### Minimum direct gaps computed for crystals of space group P3m1

The minimum direct gaps given here for 7 crystals of space group P3m1 are results of LDA (VWN) calculations carried out with FLEUR MaX-R8.1. Relaxation of the crystal structures had been carried out with PBE+D3(BJ) in advance. Mean atomic masses are taken from the chemical formula and are not results of the calculations.

```
crystal	minimum direct gap (eV)	mean atomic mass (u)
WMoSe3S	1.47	91.46
HfSn3SeS7	0.98	69.83
GaIn3S4	0.55	67.80
W4SeS7	1.38	86.56
Mo2Te3Se	0.91	108.95
Mo2SeS3	1.33	61.18
W2Te3Se	0.95	138.24
```

Among the crystals listed, the minimum direct gap is largest for WMoSe3S at 1.47 eV and smallest for GaIn3S4 at 0.55 eV. Sorting by the mean atomic mass does not bring the minimum direct gap into any recognisable order. A mean minimum direct gap of 1.27 eV is found for the 3 crystals that contain tungsten, compared with 0.94 eV for the rest.